Crystals that contain lead and their density and mean nearest-neighbour distance

For 12 crystals that contain lead, the density and mean nearest-neighbour distance given below were obtained from r2SCAN calculations carried out in the unnamed code. The mean atomic mass listed in the table is obtained from the formula and does not depend on the calculations.

| crystal | structure | density (g/cm³) | mean nearest-neighbour distance (Å) | mean atomic mass (u) |
|---|---|---|---|---|
| SrCuPbO3 | C2/c | 7.625 | 2.1417 | 68 |
| PbSb2S3O3 | Cm | 5.757 | 2.2108 | 66 |
| SiSnPb2P4 | I-4 | 5.678 | 2.4550 | 86 |
| GePb2C | P-4m2 | 8.285 | 2.4693 | 125 |
| CdPbSeS | P4/mmm | 7.137 | 2.8777 | 108 |
| AgAuPb3 | C2 | 11.717 | 2.9280 | 185 |
| Zn2Pb2Te3Se | Pmmm | 7.389 | 2.9856 | 126 |
| Sn9Pb | C2 | 7.542 | 3.0305 | 128 |
| Pb8Te4SeS3 | I4/mmm | 7.744 | 3.1339 | 146 |
| Pb4Te2SeS | P4/mmm | 7.819 | 3.1652 | 149 |
| Ba10Al10InPb | Pmm2 | 4.498 | 3.1862 | 89 |
| InTlPb2I6 | Amm2 | 5.905 | 3.2774 | 150 |

Among these crystals, InTlPb2I6 has the largest mean nearest-neighbour distance (3.2774 Å) and SrCuPbO3 the smallest mean nearest-neighbour distance (2.1417 Å). A larger mean nearest-neighbour distance is, for most entries, accompanied by a higher mean atomic mass. The trend does not hold for Ba10Al10InPb and AgAuPb3. Although the mean nearest-neighbour distance of Ba10Al10InPb, 3.1862 Å, is larger than that of AgAuPb3, 2.9280 Å, the mean atomic mass of Ba10Al10InPb (89 u) is lower than that of AgAuPb3 (185 u). Although the mean nearest-neighbour distance of Pb4Te2SeS, 3.1652 Å, is almost equal to that of Ba10Al10InPb, 3.1862 Å, their mean atomic masses differ clearly, at 149 u and 89 u.